This table gives calculated values of the band gaps for 7 crystals of space group R3. The calculations used PW91 as implemented in GPAW. All structures used here had previously been relaxed with rev-vdW-DF2. Mean atomic masses are given for reference. They follow from the chemical formulas and are not results of the calculations.

| crystal | mean atomic mass (u) | band gap (eV) |
|---|---|---|
| ZrPtMoSe6 | 95.1 | 0.0 |
| ZrTiPtSe6 | 89.8 | 0.2 |
| CuAuReCl6 | 73.3 | 0.3 |
| AgAuReCl6 | 78.2 | 0.4 |
| ZrPtSnSe6 | 97.6 | 0.4 |
| ZrHfPtSe6 | 104.3 | 0.6 |
| NiSnBr6 | 82.1 | 1.2 |

There is no obvious connection here between the mean atomic mass and the band gap.